# Table of formation energy, density, shear modulus and bulk modulus for crystals of space group P-6m2 that contain nitrogen

This page collects the calculated formation energy, density, shear modulus and bulk modulus of 7 crystals of space group P-6m2 that contain nitrogen, obtained with PBE in VASP 6.6.1. The PBE densities are likely slightly too low, because PBE usually overestimates volumes a little.

| crystal | formation energy (eV/atom) | density (g/cm³) | shear modulus (GPa) | bulk modulus (GPa) |
|---|---|---|---|---|
| TaVN2 | -1.11 | 10.9 | 236 | 323.93 |
| Ta2Nb3N5 | -1.17 | 10.8 | 226 | 323.96 |
| WMo3N4 | -0.39 | 10.8 | 219 | 351.48 |
| Zr2TaNbN4 | -1.40 | 9.4 | 158 | 281.70 |
| Zr3MoN4 | -1.26 | 7.6 | 89 | 262.27 |
| ScV2BrN2 | -0.91 | 5.3 | 67 | 148.28 |
| Ba6BiSbN2 | -0.80 | 5.6 | 8 | 25.92 |

There is no clear link between formation energy and shear modulus here.